## Formation energy and Fermi velocity of crystals of space group Amm2

Calculations with PBE, run in CP2K, provide the formation energy and Fermi velocity of the 9 crystals of space group Amm2 listed below. The mean atomic mass is not a result of the calculations but follows directly from the chemical formula.

\begin{tabular}{lrrr}
\hline
crystal & mean atomic mass (u) & formation energy (eV/atom) & mean Fermi velocity (×10⁵ m/s) \\
\hline
VSi & 39.5 & -0.321 & 4.355 \\
CrWB2 & 64.4 & -0.429 & 4.052 \\
LuNiC2 & 64.4 & -0.365 & 3.922 \\
Ca2InAg & 75.7 & -0.367 & 3.932 \\
Ga2FeAg & 75.8 & 0.100 & 3.860 \\
TaCrH & 78.0 & 0.051 & 3.728 \\
TaNiH & 80.2 & -0.023 & 4.004 \\
Ca2AuGe & 87.4 & -0.656 & 3.892 \\
SrZrGaSb & 92.6 & -0.435 & 3.483 \\
\hline
\end{tabular}

The Fermi velocity is highest for VSi, with 4.355 ×10⁵ m/s, and lowest for SrZrGaSb, with 3.483 ×10⁵ m/s. A higher Fermi velocity is usually accompanied by a lower mean atomic mass in this table. Not every pair follows the trend. TaNiH, whose Fermi velocity is higher than that of LuNiC2 (4.004 ×10⁵ m/s versus 3.922 ×10⁵ m/s), has a mean atomic mass of 80.2 u, which is higher than the 64.4 u found for LuNiC2. The same irregularity appears in the comparison of Ca2AuGe with TaCrH, where Ca2AuGe combines the higher Fermi velocity (3.892 ×10⁵ m/s, against 3.728 ×10⁵ m/s) with a mean atomic mass that is higher (87.4 u, against 78.0 u). A similar Fermi velocity does not imply a similar mean atomic mass: LuNiC2 and Ca2AuGe have Fermi velocities of 3.922 ×10⁵ m/s and 3.892 ×10⁵ m/s but mean atomic masses of 64.4 u and 87.4 u.